### Net spin moment per atom and density of states at the Fermi level across crystals of two elements

Below are the net spin moment per atom and density of states at the Fermi level of 9 crystals of two elements, each calculated with PBE using FLEUR. Structures had been relaxed with PBEsol prior to these runs.

| crystal | structure | net moment per atom (μB) | DOS at the Fermi level (states/eV per atom) |
|---|---|---|---|
| VO2 | P4_2/mnm | 0.33 | 0.456 |
| GdCu5 | P6/mmm | 1.21 | 0.624 |
| CoSi | Pmmn | 0.16 | 0.698 |
| MnTe | rock salt | 2.11 | 0.754 |
| TiAs | P6_3/mmc | 0.15 | 0.829 |
| NbCo2 | CdI2 type | 0.89 | 1.086 |
| VFe2 | CdI2 type | 0.60 | 1.339 |
| Co2Ru | CdI2 type | 0.91 | 1.365 |
| TaCo2 | cubic Laves | 0.15 | 1.389 |

There is no evident trend connecting the net spin moment per atom with the density of states at the Fermi level in these data. Averaged over the 4 crystals that contain cobalt, the density of states at the Fermi level is 1.135 states/eV per atom, against 0.800 states/eV per atom for the rest. For density of states at the Fermi level, the range runs from 0.456 states/eV per atom for VO2 up to 1.389 states/eV per atom for TaCo2.